**Table of minimum direct gaps for crystals that contain sulfur**

The table below lists the minimum direct gaps of 11 crystals that contain sulfur, which I calculated with HSE06 in VASP 6.6.1. I did not relax the structures in this step. They had been relaxed with PBEsol beforehand. Unlike the calculated columns, the mean atomic mass needs nothing beyond the formula.

```
crystal    structure  minimum direct gap (eV)  mean atomic mass (u)
Hg6TeS5         P31m                      0.3                 124.3
CuAgGeS3          Cm                      0.7                  56.7
Nb2S5           Pmmn                      1.6                  49.4
GaCuS2      P6_3/mmc                      1.6                  49.3
ZnCd3SeS3       P3m1                      1.8                  72.2
BiSbS3            C2                      1.9                  85.4
CdS         wurtzite                      2.3                  72.2
Cd2PbS3         Imm2                      2.6                  88.0
Cs4Au6S5        P31m                      3.2                 124.9
RbLaS2          R-3m                      3.8                  72.1
CaS        rock salt                      4.3                  36.1
```

No crystal in the table exceeds CaS in minimum direct gap (4.3 eV), and none falls below Hg6TeS5 (0.3 eV). Knowing the mean atomic mass of a crystal in this set tells me little about its minimum direct gap.